## Comparing lattice parameter c and maximum atomic spin moment across crystals of space group P6_3/mcm that contain germanium

The table below lists the lattice parameter c and maximum atomic spin moment of 7 crystals of space group P6_3/mcm that contain germanium, and every value in it was calculated with PBE in VASP 6.6.1.

```
crystal,c (Å),max. spin moment of an atom (μB)
Cr5CuGe3,4.99,2.29
V3Fe2Ge3C,5.00,1.79
Cr3Ni2Ge3C,5.06,0.73
Co5Ge3C,5.19,0.29
Cr3Mo2Ge3C,5.26,1.32
Zr3V2Ge3,5.26,0.00
La5CoGe3,7.18,0.00
```

The maximum atomic spin moment and the lattice parameter c generally move in opposite directions here: where the maximum atomic spin moment is larger, the lattice parameter c is usually smaller. An exception can be found in Cr3Mo2Ge3C and Co5Ge3C. With 1.32 μB, Cr3Mo2Ge3C has a larger maximum atomic spin moment than Co5Ge3C with 0.29 μB, yet its lattice parameter c (5.26 Å) is larger than the lattice parameter c of Co5Ge3C (5.19 Å). If we sort the table by lattice parameter c, La5CoGe3 comes out on top with 7.18 Å, and Cr5CuGe3 sits at the bottom with 4.99 Å. It can also help to split the table into groups. The 4 crystals that contain carbon have a mean lattice parameter c of 5.13 Å, while the rest have a mean of 5.81 Å.